For 12 crystals of four elements I ran LDA calculations in ABINIT 10.8.3. The table shows the resulting band gaps. The crystal structures come from a prior HSE06 relaxation. I didn't compute the mean atomic mass. It is simply worked out from the formula.

| crystal | structure | mean atomic mass (u) | band gap (eV) |
|---|---|---|---|
| Li6PClO5 | F-43m | 14.47 | 5.5 |
| Li6PBrO5 | F-43m | 17.89 | 5.3 |
| Li6PIO5 | F-43m | 21.50 | 5.3 |
| CuCSN | R3m | 30.41 | 1.9 |
| Ba2Al3GaO8 | P3 | 39.52 | 3.6 |
| Ba2Al3InO8 | P3 | 42.74 | 2.9 |
| Zr2HfTiO8 | C222 | 44.73 | 3.0 |
| NaLiTa2O6 | R3 | 48.78 | 3.4 |
| Ba2ZrTiO6 | P4mm | 50.97 | 2.4 |
| Ba2TiSnO6 | Fm-3m | 53.72 | 2.9 |
| AlGa2Ag3S6 | P31c | 56.87 | 1.0 |
| Ba2HfTiO6 | P4mm | 59.70 | 2.4 |

Crystals with a higher mean atomic mass mostly have a smaller band gap, though not in every case. It doesn't hold for every pair. For NaLiTa2O6 I get a mean atomic mass of 48.78 u and a band gap of 3.4 eV, for CuCSN a mean atomic mass of 30.41 u and a band gap of 1.9 eV, so NaLiTa2O6 has the higher mean atomic mass but its band gap is larger. The mean band gap is 5.4 eV among the 3 crystals that contain phosphorus, against 2.6 eV among those that don't. Band gaps calculated with LDA are usually smaller than measured ones.